Computed density, formation energy and volume per atom for crystals of four elements

Using r2SCAN in VASP, density, formation energy and volume per atom were calculated for 16 crystals of four elements, and the table gives the results.

| crystal | structure | density (g/cm³) | formation energy (eV/atom) | volume per atom (Å³) |
|---|---|---|---|---|
| NaSr2SiI | P4mm | 2.70 | -0.70 | 43.4 |
| Rb2InCuCl6 | Fm-3m | 3.63 | -1.60 | 25.7 |
| ZnAlAsS | R3m | 3.89 | -0.81 | 21.2 |
| GaInAsP | Pmc2_1 | 4.99 | -0.41 | 24.1 |
| VCd2SbAs4 | Pmm2 | 5.36 | -0.04 | 27.0 |
| Al2CuAuSe4 | I-4 | 5.73 | -0.66 | 22.8 |
| K2TaNbO6 | R3m | 5.78 | -2.89 | 12.9 |
| CdAg2GeTe4 | I-42m | 5.87 | -0.21 | 32.2 |
| La2ScAlO6 | C2/m | 6.13 | -3.77 | 12.1 |
| CdHgSeS | Ima2 | 6.40 | -0.49 | 27.5 |
| SrTi2PbO6 | P4mm | 6.60 | -3.04 | 12.2 |
| NaLi3Ta4O12 | R32 | 7.30 | -2.95 | 10.9 |
| KHf2BiO6 | Fm-3m | 8.49 | -2.82 | 13.7 |
| HfTiPb2O6 | P4mm | 9.09 | -2.72 | 13.5 |
| ZrHfTa2Si4 | Pmm2 | 9.15 | -0.38 | 16.9 |
| Nb3WMo2C3 | P3m1 | 9.61 | -0.38 | 13.3 |

Crystals with a higher formation energy mostly have a larger volume per atom as well, though not without exceptions. Against the trend, the volume per atom of Nb3WMo2C3 (13.3 Å³) is smaller than that of Rb2InCuCl6 (25.7 Å³), even though the formation energy of Nb3WMo2C3 is higher, -0.38 eV/atom against -1.60 eV/atom. The 6 crystals that contain oxygen have a mean volume per atom of 12.6 Å³, the others one of 25.4 Å³.